# Table of band gap and mean nearest-neighbour distance for crystals that contain cadmium

Here are 10 crystals that contain cadmium with their band gap and mean nearest-neighbour distance, calculated with r2SCAN+rVV10 using the unnamed plane-wave code. Keep in mind that the mean atomic mass comes from the formula, not from the calculations.

| crystal | band gap (eV) | mean atomic mass (u) | mean nearest-neighbour distance (Å) |
|---|---|---|---|
| CdGeSe2 (P4mm) | 0.00 | 85.75 | 2.72 |
| CdSnTe2 (P4mm) | 0.00 | 121.58 | 2.93 |
| CdAuSb (P4/nmm) | 0.00 | 143.71 | 2.82 |
| CdGeCO (P3m1) | 0.00 | 53.26 | 2.01 |
| CdSnSe2 (P4mm) | 0.00 | 97.27 | 2.74 |
| CdPbSe2 (P4mm) | 0.00 | 119.39 | 2.77 |
| CdCu2SnS4 (I-42m) | 0.28 | 60.81 | 2.34 |
| Cd5TeSe3S (Imm2) | 0.90 | 95.86 | 2.64 |
| Zn5CdSe6 (P3m1) | 1.46 | 76.09 | 2.46 |
| MgCdH4O4 (C2/m) | 3.07 | 20.47 | 1.21 |

In terms of mean nearest-neighbour distance, the range runs from 1.21 Å for MgCdH4O4 up to 2.93 Å for CdSnTe2. There is a tendency for a larger mean nearest-neighbour distance to come with a higher mean atomic mass. CdGeSe2 doesn't follow this. Its mean nearest-neighbour distance is larger than that of Cd5TeSe3S (2.72 Å against 2.64 Å), yet its mean atomic mass, 85.75 u, is lower than the 95.86 u of Cd5TeSe3S. Down the group, the mean nearest-neighbour distance increases step by step: CdGeSe2 2.72 Å, CdSnSe2 2.74 Å, CdPbSe2 2.77 Å.